**A survey of cadmium vacancies by calculated maximum shift of a host atom, defect formation energy, outward shift of the neighbours and maximum gap near the Fermi level**

The table below collects the calculated maximum shift of a host atom, defect formation energy, outward shift of the neighbours and maximum gap near the Fermi level of 11 cadmium vacancies, obtained with r2SCAN in VASP 6.6.1.

| crystal | crystal structure | defect | max. shift of a host atom (Å) | defect formation energy (eV) | mean outward shift of neighbours (Å) | max. gap near the Fermi level (eV) |
|---|---|---|---|---|---|---|
| MgCdS2 | P3m1 | Cd vacancy, cell of 35 atoms | 0.09 | 4.738 | -0.053 | 2.36 |
| MgZn2CdO4 | R3m | Cd vacancy, cell of 31 atoms | 0.12 | 4.838 | 0.117 | 0.95 |
| MgZnCdO3 | Cm | Cd vacancy (site 1 of 2), cell of 35 atoms | 0.13 | 5.490 | 0.109 | 1.25 |
| ZnCd5O6 | P-3m1 | Cd vacancy (site 1 of 3), cell of 35 atoms | 0.15 | 4.633 | 0.147 | 0.29 |
| NaCdP | P6_3mc | Cd vacancy, cell of 23 atoms | 0.20 | 2.352 | 0.031 | 0.50 |
| Cd4Hg2Se3S3 | Cm | Cd vacancy (site 4 of 4), cell of 23 atoms | 0.22 | 3.888 | -0.163 | 0.79 |
| CdCu2SnTe4 | I-42m | Cd vacancy, cell of 31 atoms | 0.23 | 1.679 | -0.225 | 0.23 |
| Cd5Te4S | R3m | Cd vacancy (site 4 of 5), cell of 29 atoms | 0.26 | 2.784 | -0.257 | 0.57 |
| Cd4SeS3 | P3m1 | Cd vacancy (site 3 of 4), cell of 31 atoms | 0.28 | 4.313 | -0.103 | 1.50 |
| Cd2TeSe | R3m | Cd vacancy (next to 3 Se and 1 Te), cell of 27 atoms | 0.30 | 3.226 | -0.113 | 1.12 |
| MgCd2Hg3Te6 | P3m1 | Cd vacancy (site 2 of 2), cell of 35 atoms | 0.33 | 2.690 | -0.240 | 0.22 |

The maximum shift of a host atom ranges from 0.09 Å for the Cd vacancy in MgCdS2 to 0.33 Å for the Cd vacancy in MgCd2Hg3Te6. As a rule, the maximum shift of a host atom tends to be smaller where the outward shift of the neighbours is larger. Against this tendency, the Cd vacancy in ZnCd5O6 has a larger outward shift of the neighbours than the Cd vacancy in MgCdS2 (0.147 Å against -0.053 Å) but a larger maximum shift of a host atom (0.15 Å against 0.09 Å).